In this section we compare 14 crystals of space group C2/m. With PBE in CP2K, we calculate their volumes per atom, which the table lists. The column for mean atomic mass needs no calculation, since the formula alone determines it.

\begin{tabular}{lrr}
\hline
crystal & volume per atom (Å³) & mean atomic mass (u) \\
\hline
Ti3V3C2N4 & 9.321 & 31 \\
SrZrC4 & 14.422 & 38 \\
Y2Ge2O7 & 14.515 & 40 \\
Ni5S8 & 15.626 & 42 \\
Hf6Al2CN & 17.098 & 115 \\
Zr3HfSe8 & 22.441 & 90 \\
MoP2 & 14.757 & 53 \\
Zr2Si3Sb & 18.756 & 65 \\
LuTaO4 & 14.940 & 70 \\
Zr3HfS8 & 20.529 & 59 \\
Se & 23.138 & 79 \\
SiGeSn2 & 28.870 & 85 \\
ZrTi3N4 & 10.265 & 36 \\
GaIn2Cu3O6 & 13.434 & 49 \\
\hline
\end{tabular}

At 28.870 Å³, the volume per atom of SiGeSn2 is the largest volume per atom in the table. The smallest volume per atom belongs to Ti3V3C2N4, with 9.321 Å³. Crystals with a higher mean atomic mass tend to have a larger volume per atom as well. The trend breaks for Hf6Al2CN and Se. Although the mean atomic mass of Hf6Al2CN is higher (115 u, compared with 79 u for Se), the volume per atom of Hf6Al2CN is smaller (17.098 Å³, compared with 23.138 Å³).